This table records the density of states near the Fermi level and mean nearest-neighbour distance obtained for 13 crystals that contain silicon. All values were calculated with LDA in VASP 6.6.1. Some of these crystals exist only on paper, and calculations of this kind did not establish whether all of them can be made.

```
crystal                DOS within 0.2 eV of the Fermi level (states/eV per atom)  mean nearest-neighbour distance (Å)
Fe2Co5Ni2Si (P4/mmm)                                                        1.82                                2.362
Co2RuSi (Heusler)                                                           1.63                                2.445
CoNiSi (half-Heusler)                                                       1.34                                2.268
Fe2Ni4SiGe (P4/mmm)                                                         1.19                                2.444
Fe4Si3Pb (R3)                                                               1.04                                2.317
Ru3Si2 (P-6m2)                                                              0.99                                2.396
Zr2NbRu3Si3 (Amm2)                                                          0.59                                2.527
ZrTi3Si4 (Pmmm)                                                             0.56                                2.608
Ta2SiGe (Cmmm)                                                              0.42                                2.568
TaSi (Cmmm)                                                                 0.41                                2.567
Zr2Ni2SiGe3 (Pm)                                                            0.31                                2.448
Zn2Si (antifluorite)                                                        0.22                                2.495
SiGe3Pb2 (P3m1)                                                             0.15                                2.577
```

A larger mean nearest-neighbour distance generally went together with a lower density of states near the Fermi level. ZrTi3Si4 was an exception when compared with Zn2Si. Its mean nearest-neighbour distance was larger, 2.608 Å against 2.495 Å, and yet its density of states near the Fermi level was higher, 0.56 states/eV per atom against 0.22 states/eV per atom. Of all entries, the density of states near the Fermi level of Fe2Co5Ni2Si was highest (1.82 states/eV per atom), and that of SiGe3Pb2 was lowest (0.15 states/eV per atom). Of the entries, 3 contain cobalt. Their mean density of states near the Fermi level was 1.60 states/eV per atom, compared with 0.59 states/eV per atom for the others.